**Crystals of three elements: densities of states near the Fermi level**

We calculated densities of states near the Fermi level for 11 crystals of three elements. The runs used vdW-DF2 in SIESTA. Results are in the table. Structures were not relaxed in these runs. They had been relaxed earlier with PBE. Note on the mass column: it is taken from the formula and was not calculated.

| crystal | structure | mean atomic mass (u) | DOS within 0.2 eV of the Fermi level (states/eV per atom) |
|---|---|---|---|
| Ni6PbSb | P4/mmm | 85.1 | 0.569 |
| Al4WMo | F222 | 64.6 | 0.457 |
| Nb2WC3 | P-3m1 | 67.6 | 0.425 |
| GaMo6Bi | Pm-3 | 106.8 | 0.547 |
| ZrHf3Si4 | Pmm2 | 92.4 | 0.427 |
| Be4AlCu | F-43m | 21.1 | 0.133 |
| Ta2VC3 | Immm | 74.8 | 0.457 |
| NiAuSn8 | C222 | 120.5 | 0.432 |
| Co6WMo | P-6m2 | 79.2 | 0.711 |
| VRuSi | half-Heusler | 60.0 | 1.498 |
| LaIrSi3 | I4mm | 83.1 | 0.334 |

No clear link between the density of states near the Fermi level and the mean atomic mass appears in these results.